### Survey of Debye temperatures across crystals that contain caesium

For 12 crystals that contain caesium, the Debye temperatures were calculated with PBE using VASP 6.6.1, and the results are collected in the table below. The mean atomic mass listed here requires no calculation beyond averaging the atomic masses in the formula.

| crystal | structure | elastic Debye temperature (K) | mean atomic mass (u) |
|---|---|---|---|
| Cs2NiF6 | Fm-3m | 159 | 49 |
| CsLiCrO4 | F-43m | 251 | 37 |
| Cs3KCl4 | Pm-3m | 145 | 72 |
| CsRbHfF6 | P3m1 | 167 | 57 |
| Cs4I3Br | Im-3m | 105 | 124 |
| Cs4IBr3 | Im-3m | 114 | 112 |
| Cs2SnH6O6 | R-3 | 154 | 32 |
| Cs3Rb2Ca2As3 | Imm2 | 159 | 87 |
| CsLiWO4 | F-43m | 205 | 55 |
| CsTlF3 | cubic perovskite | 193 | 79 |
| CsK3Se6 | Cm | 144 | 72 |
| CsHg2 | cubic Laves | 64 | 178 |

- As a rule, though not without exceptions, the crystals with a higher Debye temperature are those with a lower mean atomic mass.
- One departure from the trend involves CsTlF3 and Cs2SnH6O6. The Debye temperature is 193 K for CsTlF3 and 154 K for Cs2SnH6O6, whereas the mean atomic mass is 79 u and 32 u respectively, so the mean atomic mass of CsTlF3 is higher despite its higher Debye temperature.
- Splitting the table, the 3 entries that contain oxygen average 203 K in Debye temperature, compared with 139 K for the others.
- Of the crystals listed, CsLiCrO4 has the highest Debye temperature, at 251 K, and CsHg2 the lowest Debye temperature, at 64 K.